# Properties of point defects in crystals that contain aluminium: density of states near the Fermi level, defect formation energy and maximum shift of a host atom

Calculations with r2SCAN+SOC in the unnamed plane-wave code supplied the density of states near the Fermi level, defect formation energy and maximum shift of a host atom shown below for 10 point defects in crystals that contain aluminium.

| crystal | crystal structure | defect | DOS within 0.4 eV of the Fermi level (states/eV per atom) | defect formation energy (eV) | max. shift of a host atom (Å) |
|---|---|---|---|---|---|
| Al3Ru4Mo | I4/mmm | Ru-on-Mo antisite, cell of 32 atoms | 0.54 | 1.6 | 0.012 |
| AlRu | CsCl type | Ru vacancy, cell of 31 atoms | 0.66 | 0.3 | 0.021 |
| Al4Co2CuRu | I4/mmm | Ru vacancy, cell of 31 atoms | 0.37 | 1.6 | 0.034 |
| Zr3AlIn2 | P4/mmm | Al-on-Zr antisite (next to 8 In and 4 Zr), cell of 24 atoms | 0.56 | 0.7 | 0.037 |
| Ti4Al2WC3 | R3m | Ti vacancy (site 1 of 4), cell of 39 atoms | 0.33 | 6.4 | 0.090 |
| Sr3NbAl2O9 | P-3m1 | Sr vacancy (site 2 of 2), cell of 44 atoms | 0.44 | 9.7 | 0.097 |
| Ti4Al5Ag | P4/mmm | Ti vacancy (site 2 of 2), cell of 39 atoms | 0.62 | 1.9 | 0.101 |
| La3AlO | Pm-3m | H interstitial, cell of 41 atoms | 0.65 | −0.2 | 0.108 |
| Ti3Al2Mo | P-3m1 | Mo-on-Al antisite, cell of 54 atoms | 0.53 | 0.5 | 0.238 |
| Al3Rh2Ru | P4/mmm | B interstitial, cell of 25 atoms | 0.23 | 2.3 | 0.488 |

In this table the highest defect formation energy belongs to the Sr vacancy in Sr3NbAl2O9 (9.7 eV) and the lowest to the H interstitial in La3AlO (−0.2 eV). There is a general tendency for the density of states near the Fermi level to be lower in crystals with a higher defect formation energy. One exception is the Ti vacancy in Ti4Al5Ag: its defect formation energy of 1.9 eV is higher than the 0.5 eV of the Mo-on-Al antisite in Ti3Al2Mo, but its density of states near the Fermi level, 0.62 states/eV per atom, is higher than that of the Mo-on-Al antisite in Ti3Al2Mo, 0.53 states/eV per atom. The energies given are for neutral defects, with atoms added or removed by exchange with the pure elements.